For 10 hydrogen interstitials I give here the maximum shift of a host atom and density of states near the Fermi level. The values come from my own calculations with PBE, run in the unnamed plane-wave code.

```json
[
  {"crystal": "WMoN2", "crystal structure": "Pmm2", "defect": "H interstitial, cell of 33 atoms", "max. shift of a host atom (Å)": 0.18, "DOS within 0.4 eV of the Fermi level (states/eV per atom)": 0.49},
  {"crystal": "Ga2SbP", "crystal structure": "R3m", "defect": "H interstitial, cell of 29 atoms", "max. shift of a host atom (Å)": 0.50, "DOS within 0.4 eV of the Fermi level (states/eV per atom)": 0.13},
  {"crystal": "Fe2O3", "crystal structure": "R-3c", "defect": "H interstitial, cell of 41 atoms", "max. shift of a host atom (Å)": 0.20, "DOS within 0.4 eV of the Fermi level (states/eV per atom)": 0.71},
  {"crystal": "WP", "crystal structure": "Pnma", "defect": "H interstitial, cell of 33 atoms", "max. shift of a host atom (Å)": 0.06, "DOS within 0.4 eV of the Fermi level (states/eV per atom)": 0.47},
  {"crystal": "AlPt", "crystal structure": "P2_13", "defect": "H interstitial, cell of 33 atoms", "max. shift of a host atom (Å)": 0.07, "DOS within 0.4 eV of the Fermi level (states/eV per atom)": 0.12},
  {"crystal": "Al2CoNi", "crystal structure": "P4/mmm", "defect": "H interstitial, cell of 33 atoms", "max. shift of a host atom (Å)": 0.11, "DOS within 0.4 eV of the Fermi level (states/eV per atom)": 0.48},
  {"crystal": "ReMoO6", "crystal structure": "P4mm", "defect": "H interstitial, cell of 33 atoms", "max. shift of a host atom (Å)": 0.47, "DOS within 0.4 eV of the Fermi level (states/eV per atom)": 0.20},
  {"crystal": "WMoC", "crystal structure": "I-4m2", "defect": "H interstitial, cell of 31 atoms", "max. shift of a host atom (Å)": 0.04, "DOS within 0.4 eV of the Fermi level (states/eV per atom)": 0.42},
  {"crystal": "TiW2B6", "crystal structure": "R-3m", "defect": "H interstitial, cell of 37 atoms", "max. shift of a host atom (Å)": 0.07, "DOS within 0.4 eV of the Fermi level (states/eV per atom)": 0.38},
  {"crystal": "Al3In", "crystal structure": "R-3m", "defect": "H interstitial, −1.5% biaxial strain in the (111) plane, cell of 37 atoms", "max. shift of a host atom (Å)": 0.21, "DOS within 0.4 eV of the Fermi level (states/eV per atom)": 0.43}
]
```

I find the highest density of states near the Fermi level for the H interstitial in Fe2O3 and the lowest for the H interstitial in AlPt, at 0.71 states/eV per atom and 0.12 states/eV per atom respectively. Knowing the density of states near the Fermi level of a crystal in this table tells little about its maximum shift of a host atom.